**Crystals of space group P-43m: elastic constant C12, density, volume per atom and effective hole mass**

For 6 crystals of space group P-43m I calculated the elastic constant C12, density, volume per atom and effective hole mass with LDA, using SIESTA 5.4.2. The results are in the table below.

```
crystal  C12 (GPa)  density (g/cm³)  volume per atom (Å³)  hole mass (mₑ)
TaAu3S4         20            7.561                 24.71             0.5
Tl4SnS4         33            7.141                 27.50             0.4
Zn3CdO4        143            6.245                 12.38             0.3
Si3As4          44            4.279                 21.28             0.3
Si5Sn3          50            4.171                 24.71             0.2
Li3TaS4          0            2.647                 25.87             1.7
```

On the whole, elastic constant C12 falls as effective hole mass rises in this table, with some exceptions. Zn3CdO4 does not fit the trend. Compared with Si5Sn3, its effective hole mass is larger (0.3 mₑ against 0.2 mₑ), while its elastic constant C12 is higher (143 GPa against 50 GPa).

The highest elastic constant C12 in the table belongs to Zn3CdO4 (143 GPa), the lowest to Li3TaS4 (0 GPa). Averaged over the 3 crystals that contain sulfur, the elastic constant C12 is 18 GPa, against 79 GPa for the rest.